Computed maximum atomic spin moment and gap between filled and empty levels of selected point defects in crystals that contain tellurium

For 15 point defects in crystals that contain tellurium, we calculated the maximum atomic spin moment and gap between filled and empty levels with PBE, using SIESTA, and collect the results in the following table. The geometries entering these calculations come from a prior relaxation with PBEsol.

| crystal | crystal structure | defect | max. spin moment of an atom (μB) | gap between filled and empty levels (eV) |
|---|---|---|---|---|
| ScAlTeC | R3m | Sc vacancy, cell of 27 atoms | 0.499 | 0.37 |
| Bi2Te3 | – | Bi vacancy, sheet, cell of 34 atoms | 0.266 | 0.00 |
| CdTe | zinc blende | Sb-doped, cell of 32 atoms | 0.337 | 0.00 |
| MgMn3Te4 | P-4m2 | Mn vacancy (site 1 of 2), cell of 31 atoms | 4.308 | 0.00 |
| Hg3Te2Br2 | I2_13 | Sb-doped, cell of 28 atoms | 0.381 | 0.18 |
| CrGeTe3 | – | 16.7% Al, sheet | 3.291 | 0.49 |
| Mo2TeSeS2 | – | 25% Fe, sheet | 1.897 | 0.00 |
| MgTe | wurtzite | Sb-doped, cell of 36 atoms | 0.483 | 0.00 |
| Mn2TeSe | R-3m | Se vacancy, cell of 27 atoms | 4.138 | 0.00 |
| Zn6TeSeS4 | P3m1 | Sb-doped, cell of 36 atoms | 0.516 | 0.00 |
| MnBiSbTe4 | – | Si-doped, sheet, cell of 28 atoms | 4.358 | 0.00 |
| BiSbTe3 | – | 14.3% Si, sheet | 0.176 | 0.04 |
| ZnCd2Te2Se | Imm2 | V-doped, cell of 30 atoms | 2.765 | 0.02 |
| GeBi2Te4 | – | Ge vacancy, sheet, cell of 27 atoms | 0.000 | 0.00 |
| MgCdTe2 | P-4m2 | Bi-doped, cell of 32 atoms | 0.396 | 0.00 |

The maximum atomic spin moment is largest for Si-doped MnBiSbTe4 (4.358 μB) and smallest for the Ge vacancy in GeBi2Te4 (0.000 μB). The maximum atomic spin moment does not follow the gap between filled and empty levels in any obvious way here.